Computed surface energy and mean nearest-neighbour distance of films with (0001) faces

For 9 films with (0001) faces we calculated the surface energy and mean nearest-neighbour distance with CHGNet 0.3.0 in the chgnet package, and the results are gathered in the table below.

| crystal | crystal structure | film | surface energy (J/m²) | mean nearest-neighbour distance (Å) |
|---|---|---|---|---|
| Cs(0001) | hcp | 13.2 Å | 0.011 | 5.5031 |
| La(0001) | P6_3/mmc | 21.2 Å | 0.449 | 3.7038 |
| Sb(0001) | R-3m | 14.7 Å | 0.180 | 2.9089 |
| Ti(0001) | hcp | 9.2 Å | 0.630 | 2.7500 |
| Cu(0001) | hcp | 6.2 Å | 0.860 | 2.5196 |
| Co3Ir(0001) | P6_3/mmc | 4.1 Å | 1.520 | 2.4538 |
| Y2O3(0001) | P-3m1 | 5.8 Å | 0.634 | 2.2947 |
| Fe2O3(0001) | R-3c | 8.8 Å | 0.764 | 1.9397 |
| SiO2(0001) | P3_221 | 7.4 Å | 2.151 | 1.5894 |

- Crystals with a larger mean nearest-neighbour distance mostly have a lower surface energy, although the trend is not strict.
- Cu(0001) and Y2O3(0001) break the pattern: Cu(0001) has the larger mean nearest-neighbour distance of the two (2.5196 Å versus 2.2947 Å), and still its surface energy (0.860 J/m²) is higher than that of Y2O3(0001) (0.634 J/m²).
- Looking at the surface energy, the values span from 0.011 J/m² for Cs(0001) to 2.151 J/m² for SiO2(0001).